# Comparison of volume per atom and maximum zone-centre phonon frequency without LO shift across crystals of the CsCl type

Below are the volume per atom and maximum zone-centre phonon frequency without LO shift of 7 crystals of the CsCl type. Every value was computed with LAK using VASP.

```
crystal  volume per atom (Å³)  max. phonon at Γ, no LO shift (cm⁻¹)
CsI                    49.374                                 61.15
CsBr                   40.459                                 73.25
CsCl                   35.331                                100.99
AlPt                   14.633                                210.39
RuSi                   12.576                                239.81
AlIr                   13.527                                296.95
AlNi                   12.104                                342.81
```

Crystals with a larger volume per atom mostly show a lower maximum zone-centre phonon frequency without LO shift, with some exceptions. This does not hold for AlIr and RuSi. The volume per atom of AlIr is larger (13.527 Å³ against 12.576 Å³), but its maximum zone-centre phonon frequency without LO shift of 296.95 cm⁻¹ is higher than the 239.81 cm⁻¹ of RuSi.